This table collects 16 sheets that contain sulfur together with their minimum direct gap, ionisation energy and electron affinity. The values come from calculations with LDA, run in VASP. A different method, PBE+D3(BJ), was used earlier to relax the crystal structures.

```
crystal                            form  minimum direct gap (eV)  ionisation energy (eV)  electron affinity (eV)
TiSn2S6                        2 layers                     0.79                     6.5                   6.178
ZrHfS4                         3 layers                     0.87                     6.5                   5.624
Zr2PtSnS8                      2 layers                     1.03                     6.6                   5.538
SnS2                       single layer                     1.67                     6.9                   5.516
Bi2Se2S                        3 layers                     0.33                     5.8                   5.441
WSeS                           4 layers                     1.23                     5.9                   5.168
GaInSeS                        3 layers                     0.87                     5.9                   5.078
PtSnSe2S2                  single layer                     1.43                     6.1                   5.011
PtS2                           2 layers                     1.14                     5.7                   5.006
Bi2Te2S                        3 layers                     0.39                     5.3                   4.901
WMoS4                          3 layers                     1.54                     5.5                   4.486
W2SeS3                         2 layers                     1.53                     5.7                   4.398
ZnCdP2S6                       2 layers                     2.28                     6.3                   4.377
As2S3                          2 layers                     1.83                     5.9                   4.281
GaS        turned 180°, S over a hollow                     1.94                     6.1                   4.233
InS                            2 layers                     1.93                     6.0                   4.199
```

There is a tendency here: a larger minimum direct gap usually goes along with a smaller electron affinity. SnS2 and Bi2Te2S go against this. With 1.67 eV, SnS2 has the larger minimum direct gap (for Bi2Te2S it is 0.39 eV), but the electron affinity of SnS2, 5.516 eV, is larger than that of Bi2Te2S, 4.901 eV. The largest minimum direct gap belongs to ZnCdP2S6 (2.28 eV), and the smallest to Bi2Se2S (0.33 eV).